The table below lists the effective electron mass and volume per atom of 6 crystals that contain nickel, calculated with r2SCAN in VASP 6.6.1. The mean atomic mass is not a result of the calculations but follows directly from the formula.

\begin{tabular}{lrrr}
\hline
crystal & mean atomic mass (u) & electron mass (mₑ) & volume per atom (Å³) \\
\hline
Ni3TeO6 (R3) & 40.0 & 0.4 & 10.3 \\
YNbNi2Sn2 (R3m) & 89.4 & 0.5 & 19.5 \\
TiNiSi (half-Heusler) & 44.9 & 0.9 & 14.2 \\
BaNiO2 (Cmcm) & 57.0 & 1.5 & 15.7 \\
La2CdNiO6 (R-3) & 54.5 & 2.2 & 12.7 \\
CsNiF3 (cubic perovskite) & 49.7 & 2.5 & 14.6 \\
\hline
\end{tabular}

The volume per atom ranges from 10.3 Å³ for Ni3TeO6 to 19.5 Å³ for YNbNi2Sn2. On the whole, the mean atomic mass follows the volume per atom, with a larger volume per atom usually accompanied by a higher mean atomic mass. This does not hold for TiNiSi and La2CdNiO6. The volume per atom of TiNiSi is larger (14.2 Å³ against 12.7 Å³), while its mean atomic mass is lower (44.9 u against 54.5 u). Averaged over the 3 crystals that contain oxygen, the volume per atom is 12.9 Å³, compared with 16.1 Å³ for the rest.